For 8 crystals of two elements I calculated the maximum zone-centre phonon frequency without LO shift and bulk modulus with EAM in LAMMPS. The results are in the table that follows.

```json
[
  {"crystal": "FeNi5 (Pmmm)", "max. phonon at Γ, no LO shift (cm⁻¹)": 411, "bulk modulus (GPa)": 219.36},
  {"crystal": "FeNi7 (C2/m)", "max. phonon at Γ, no LO shift (cm⁻¹)": 318, "bulk modulus (GPa)": 170.21},
  {"crystal": "FeNi6 (C2/m)", "max. phonon at Γ, no LO shift (cm⁻¹)": 307, "bulk modulus (GPa)": 168.85},
  {"crystal": "TaMo2 (Cmcm)", "max. phonon at Γ, no LO shift (cm⁻¹)": 254, "bulk modulus (GPa)": 236.69},
  {"crystal": "Ni2Cu7 (P-31m)", "max. phonon at Γ, no LO shift (cm⁻¹)": 235, "bulk modulus (GPa)": 147.65},
  {"crystal": "TaW7 (Cmmm)", "max. phonon at Γ, no LO shift (cm⁻¹)": 233, "bulk modulus (GPa)": 292.63},
  {"crystal": "Ta4Ag (I4/mmm)", "max. phonon at Γ, no LO shift (cm⁻¹)": 156, "bulk modulus (GPa)": 175.58},
  {"crystal": "Au7Pd (Fm-3m)", "max. phonon at Γ, no LO shift (cm⁻¹)": 141, "bulk modulus (GPa)": 170.71}
]
```

Of all entries, TaW7 shows the highest bulk modulus (292.63 GPa), while Ni2Cu7 shows the lowest bulk modulus (147.65 GPa). Maximum zone-centre phonon frequency without LO shift and bulk modulus do not appear to be related in any obvious way here. Mean bulk modulus: 234.97 GPa for the 3 crystals that contain tantalum, 175.36 GPa for the others.